For 16 point defects in crystals that contain tin, the table reports the distance to the site's neighbours and change in volume per atom. All entries come from PBEsol calculations that we run in VASP 6.6.1.

| crystal | crystal structure | defect | mean distance to neighbours (Å) | change in volume (%) |
|---|---|---|---|---|
| SnS2 | Fd-3m | 25% Al | 2.4208 | -5.760 |
| Si4Ge3Sn3 | R3m | 25% P | 2.4922 | 0.035 |
| Nb3Sn | Pm-3n | 4.17% Zr | 3.0926 | 0.725 |
| Si6GeSn2C7 | P3m1 | 14.3% P | 2.2261 | 7.264 |
| Ca2SnPCl3 | P4/mmm | Se-doped, cell of 28 atoms | 2.9619 | 1.940 |
| MgSnN2 | R3m | C-doped, cell of 28 atoms | 2.1412 | 1.063 |
| SiGe4Sn3 | P3m1 | 25% Sb | 2.6406 | 7.101 |
| NbSnS2 | P6_3/mmc | 6.25% O | 2.0822 | -0.760 |
| SnSiO4 | Cmmm | Ag-doped, cell of 24 atoms | 2.0719 | 4.917 |
| Zr3Sn | Pm-3n | 25% Ge | 3.0160 | -1.980 |
| Sn2SeS3 | Imm2 | Al-doped, cell of 24 atoms | 2.5010 | -2.814 |
| SiGeSn2 | P-4m2 | 25% Sb | 2.8431 | 3.390 |
| SiGe6Sn5 | P3m1 | 6.67% Sb | 2.7284 | 0.710 |
| Si6SnC7 | R3m | 14.3% B | 2.1329 | 1.467 |
| CuAg5Sn2 | Pmm2 | 12.5% Ge | 2.8801 | -0.895 |
| Si2GeSnO8 | Pm | 12.5% F | 2.1942 | 13.534 |

With 13.534 %, Si2GeSnO8 with 12.5% F reaches the largest change in volume per atom of the set. SnS2 with 25% Al marks the other end with -5.760 %. In this set, the distance to the site's neighbours does not follow the change in volume per atom in any evident way. Averaged over the 3 crystals that contain sulfur, the change in volume per atom is -3.111 %. The other crystals give a mean of 3.021 %.